This table holds minimum direct gap and effective electron mass of 8 crystals that contain tin. Each value is a PBE+D3(BJ) result from VASP. The crystal structures were relaxed beforehand with PBE.

| crystal | structure | minimum direct gap (eV) | electron mass (mₑ) |
|---|---|---|---|
| Si4SnC5 | P3m1 | 2.195 | 0.348 |
| Si5SnC6 | P31m | 2.469 | 0.397 |
| Si4SnC5 | I-4m2 | 1.227 | 0.300 |
| ZnSnO3 | C2/m | 0.710 | 0.160 |
| CsRbSn2Br6 | P4/mmm | 0.652 | 0.141 |
| SnSiO4 | C222_1 | 2.957 | 0.569 |
| Zn4SiGeSn2O12 | R3 | 1.466 | 0.206 |
| SnO2 | C222_1 | 2.072 | 0.481 |

Minimum direct gap and effective electron mass tend to rise together. A larger minimum direct gap usually comes with a larger effective electron mass. The tendency does not always hold. For Si4SnC5 (P3m1), the minimum direct gap is larger than for SnO2 (2.195 eV against 2.072 eV), and still its effective electron mass is smaller (0.348 mₑ against 0.481 mₑ). The effective electron mass ranges from 0.141 mₑ for CsRbSn2Br6 to 0.569 mₑ for SnSiO4.